Formation energy and mean nearest-neighbour distance of crystals that contain cadmium

The table below lists the formation energy and mean nearest-neighbour distance of 11 crystals that contain cadmium, all calculated with PBE in VASP.

| crystal | structure | formation energy (eV/atom) | mean nearest-neighbour distance (Å) |
|---|---|---|---|
| Cd8Ni3Ir3 | C2/m | 0.136 | 2.67 |
| Cd3BiSb | Cmme | 0.119 | 2.97 |
| AlCd3 | P4/mmm | 0.091 | 3.07 |
| Cd3P2 | Ia-3 | -0.050 | 2.58 |
| CdPb4Te4Se | R3m | -0.406 | 3.16 |
| ZnCdPt2 | P4/mmm | -0.435 | 2.73 |
| ZnCd4Te3S2 | R3m | -0.491 | 2.65 |
| ZnCdSeS | I2_12_12_1 | -0.678 | 2.46 |
| MgAl2In2CdS8 | Imm2 | -0.867 | 2.48 |
| MgCd7O8 | R3m | -1.185 | 2.18 |
| Zn2CdO3 | C2 | -1.267 | 2.04 |

For mean nearest-neighbour distance, the extremes are CdPb4Te4Se (3.16 Å), with the largest value, and Zn2CdO3 (2.04 Å), with the smallest value. There is a general tendency for the mean nearest-neighbour distance to be larger in crystals whose formation energy is higher.

Exceptions exist. For Cd8Ni3Ir3, the formation energy is 0.136 eV/atom and the mean nearest-neighbour distance 2.67 Å, for CdPb4Te4Se they are -0.406 eV/atom and 3.16 Å, so the formation energy of Cd8Ni3Ir3 is higher while its mean nearest-neighbour distance is smaller. Cd3P2 also breaks the pattern relative to ZnCdPt2. With -0.050 eV/atom, its formation energy is higher than the -0.435 eV/atom of ZnCdPt2, while its mean nearest-neighbour distance is smaller, at 2.58 Å compared with 2.73 Å.